Values of effective hole mass, effective electron mass and band gap for 6 crystals of space group C2 that contain nitrogen are given below. They were calculated with Quantum ESPRESSO at the PBE level. Mean atomic masses are given from the formula and are not calculation results.

| crystal | mean atomic mass (u) | hole mass (mₑ) | electron mass (mₑ) | band gap (eV) |
|---|---|---|---|---|
| Al2Ga2As3N | 54.0 | 0.1 | 0.07 | 0.4 |
| YSc2Ga2InN6 | 43.1 | 0.4 | 0.22 | 1.7 |
| Sc4AlInN6 | 33.8 | 0.5 | 0.42 | 1.1 |
| YSc2Al2GaN6 | 32.2 | 0.6 | 0.42 | 1.2 |
| AlInN2O8 | 24.8 | 3.6 | 0.65 | 3.2 |
| Al4N3F3 | 20.7 | 2.0 | 0.34 | 2.9 |

Where the effective hole mass is larger, the effective electron mass is mostly larger too. Al4N3F3 and Sc4AlInN6 go against this tendency. Al4N3F3 has the larger effective hole mass of the two (2.0 mₑ against 0.5 mₑ). Yet its effective electron mass is smaller: 0.34 mₑ against 0.42 mₑ. Of the crystals listed, 3 contain gallium. Their mean effective electron mass is 0.24 mₑ, against 0.47 mₑ for the others.